Below are 13 point defects in crystals that contain oxygen with their outward shift of the neighbours and gap between filled and empty levels, each calculated with PBEsol using VASP 6.6.1.

<table>
<tr><th>crystal</th><th>crystal structure</th><th>defect</th><th>mean outward shift of neighbours (Å)</th><th>gap between filled and empty levels (eV)</th></tr>
<tr><td>LaSc2BiO6</td><td>R3</td><td>Sc vacancy (site 2 of 2), cell of 29 atoms</td><td>0.28</td><td>0.20</td></tr>
<tr><td>ScInO3</td><td>R32</td><td>Sc vacancy, cell of 39 atoms</td><td>0.20</td><td>0.00</td></tr>
<tr><td>ScAl2GaO6</td><td>R3</td><td>Sc vacancy, cell of 39 atoms</td><td>0.15</td><td>0.00</td></tr>
<tr><td>Ba2BiSbCl2O4</td><td>Amm2</td><td>Ba vacancy (site 1 of 2), cell of 29 atoms</td><td>0.14</td><td>1.51</td></tr>
<tr><td>SrAu2O4</td><td>I4_1/a</td><td>Sr vacancy, cell of 27 atoms</td><td>0.10</td><td>0.00</td></tr>
<tr><td>Si2GeSnO8</td><td>Pmmm</td><td>Ge-on-Si antisite (site 2 of 2), cell of 36 atoms</td><td>0.07</td><td>2.15</td></tr>
<tr><td>TiGeO4</td><td>I4_1/a</td><td>Ti-on-Ge antisite, cell of 24 atoms</td><td>0.07</td><td>2.63</td></tr>
<tr><td>InGaZnO4</td><td>R3m</td><td>O vacancy (next to 1 Ga and 3 In), cell of 27 atoms</td><td>-0.01</td><td>0.38</td></tr>
<tr><td>SnSiO4</td><td>Pc</td><td>O vacancy (site 2 of 4), cell of 23 atoms</td><td>-0.02</td><td>2.98</td></tr>
<tr><td>MgZnO2</td><td>Ima2</td><td>O vacancy (next to 1 Mg and 3 Zn), cell of 31 atoms</td><td>-0.13</td><td>1.42</td></tr>
<tr><td>Sc3BiO6</td><td>R3</td><td>Sc-on-Bi antisite, cell of 40 atoms</td><td>-0.17</td><td>3.22</td></tr>
<tr><td>CdO</td><td>Imm2</td><td>O vacancy, −1% biaxial strain in the (110) plane, cell of 31 atoms</td><td>-0.26</td><td>1.09</td></tr>
<tr><td>SiO2</td><td>P4_12_12</td><td>O vacancy, cell of 23 atoms</td><td>-0.29</td><td>5.57</td></tr>
</table>

If we split the table, the 3 crystals that contain silicon come to a mean gap between filled and empty levels of 3.57 eV, compared with 1.04 eV for the remaining ones. On the whole, a larger outward shift of the neighbours goes with a smaller gap between filled and empty levels, but not in every case. One exception is the Ti-on-Ge antisite in TiGeO4, with an outward shift of the neighbours of 0.07 Å and a gap between filled and empty levels of 2.63 eV, compared with the O vacancy in CdO, with an outward shift of the neighbours of -0.26 Å and a gap between filled and empty levels of 1.09 eV. Its outward shift of the neighbours is larger, but its gap between filled and empty levels is larger.